**Density, volume per atom and density of states near the Fermi level of crystals that contain hafnium**

Using VASP with PBE, we computed the density, volume per atom and density of states near the Fermi level of 12 crystals that contain hafnium. The results are listed in the table. No calculation was needed for the mean atomic mass, as it was obtained from the formula of each crystal.

| crystal | structure | density (g/cm³) | volume per atom (Å³) | mean atomic mass (u) | DOS within 0.2 eV of the Fermi level (states/eV per atom) |
|---|---|---|---|---|---|
| Hf4Si3Ge | P2/m | 10.02 | 18.03 | 108.86 | 0.45 |
| ZrHfNb2N4 | P-6m2 | 9.33 | 11.38 | 63.94 | 0.40 |
| HfVP2 | Imm2 | 7.66 | 15.80 | 72.84 | 0.75 |
| HfWN2 | Imm2 | 14.69 | 11.03 | 97.59 | 0.27 |
| HfTiC | Cmmm | 8.92 | 14.79 | 79.46 | 0.60 |
| Hf2InS3 | P-3m1 | 7.12 | 22.09 | 94.66 | 0.45 |
| Hf2TiSi4Ge | Pm | 7.25 | 16.88 | 73.73 | 0.45 |
| HfTiIn2Si2 | P-3m1 | 7.63 | 18.58 | 85.36 | 0.79 |
| SrHfZn2 | P4/mmm | 7.31 | 22.54 | 99.22 | 0.62 |
| HfWSi4 | C2/m | 8.76 | 14.99 | 79.11 | 0.29 |
| ZrHfSi4 | F222 | 6.44 | 16.43 | 63.68 | 0.32 |
| Zr2HfCN2 | Imm2 | 9.03 | 12.29 | 66.83 | 0.29 |

Crystals with a larger volume per atom tended to have a lower density. Hf4Si3Ge and HfWSi4 went against this. With 18.03 Å³, Hf4Si3Ge had a larger volume per atom than HfWSi4, which had 14.99 Å³. Even so, the density of Hf4Si3Ge, 10.02 g/cm³, was higher than that of HfWSi4, 8.76 g/cm³. The atoms of Hf4Si3Ge were heavier on average than those of HfWSi4 (108.86 u against 79.11 u), which made Hf4Si3Ge denser even though it had more volume per atom. At the top end, the volume per atom of SrHfZn2 was 22.54 Å³. At the bottom end was HfWN2, with a volume per atom of 11.03 Å³. The mean volume per atom was 11.57 Å³ for the 3 crystals that contain nitrogen and 17.79 Å³ for the remaining ones.

PBE usually gives volumes slightly larger than measured ones, and therefore densities that are slightly too low.